For 12 crystals that contain iron, we calculated the density, degree of spin polarisation near the Fermi level and mean nearest-neighbour distance with PBEsol, running VASP 6.6.1. Here is what came out. We did not calculate the mean atomic mass. It is simply worked out from the formula.

```
crystal                density (g/cm³)  mean atomic mass (u)  degree of spin polarisation (%)  mean nearest-neighbour distance (Å)
Fe2CoPt5 (I4/mmm)                17.24                143.25                            39.99                               2.6905
HfFe2W (P4/mmm)                  14.05                118.50                            62.38                               2.5952
MnFeNi5Pt (Pmmm)                 10.90                 74.92                            34.39                               2.4743
FeCo2Ni4Pd (P-4m2)                9.67                 64.36                            70.21                               2.4631
Ti2MnAl2FePd2 (P-4m2)             7.35                 59.17                            26.03                               2.5880
FeCo2 (R3m)                       8.72                 57.90                            34.07                               2.3872
FeCo (P2/c)                       8.77                 57.39                            60.15                               2.4083
Al2FeRu (P4/mmm)                  7.04                 52.72                            47.87                               2.5153
AlFe7 (I4/mmm)                    7.84                 52.24                            12.51                               2.4091
Mg2CdFeO4 (P4/mmm)                5.01                 35.11                            71.23                               2.1140
FeNi3B4 (Pm)                      7.34                 34.40                             7.34                               1.9420
Ti2FeNiO6 (R3)                    5.09                 30.63                           100.00                               1.9144
```

We see no clear relation between the degree of spin polarisation near the Fermi level and the mean nearest-neighbour distance in this table. Ti2FeNiO6 comes out on top for degree of spin polarisation near the Fermi level with 100.00 %, while FeNi3B4 sits at the bottom with 7.34 %. The 3 crystals that contain aluminium have a mean degree of spin polarisation near the Fermi level of 28.80 %, compared with 53.31 % for the rest.

These calculations don't settle whether each crystal can be made. A few of them exist only on paper so far.